I computed the formation energy and maximum zone-centre phonon frequency without LO shift for 9 crystals that contain niobium with PBEsol, using the unnamed code, and collect the results in the following table. I did not calculate the mean atomic mass. It is fixed by the chemical formula alone.

```
crystal            formation energy (eV/atom)  max. phonon at Γ, no LO shift (cm⁻¹)  mean atomic mass (u)
Nb7V (I4/mmm)                           0.024                                228.98                    88
TaNb4Ru5 (C2/m)                        -0.278                                246.72                   106
Ta2NbP3 (P-62c)                        -0.431                                417.61                    91
Ti3Nb3Si4 (Amm2)                       -0.814                                476.23                    53
ZrTaNb2N4 (P3m1)                       -1.439                                666.53                    64
Hf2Nb2CN3 (P4mm)                       -1.393                                672.31                    75
Nb6AlSiC4 (P-6m2)                      -0.634                                673.76                    55
YNbCd2O6 (Fm-3m)                       -1.926                                886.69                    50
Nb2MoO8 (Cmm2)                         -2.425                                936.12                    37
```

The formation energy and the maximum zone-centre phonon frequency without LO shift tend to move in opposite directions: where the formation energy is higher, the maximum zone-centre phonon frequency without LO shift is mostly lower. The tendency does not hold for Nb6AlSiC4 and ZrTaNb2N4: although the formation energy of Nb6AlSiC4 (-0.634 eV/atom) is higher than that of ZrTaNb2N4 (-1.439 eV/atom), the maximum zone-centre phonon frequency without LO shift of Nb6AlSiC4 (673.76 cm⁻¹) is higher than that of ZrTaNb2N4 (666.53 cm⁻¹).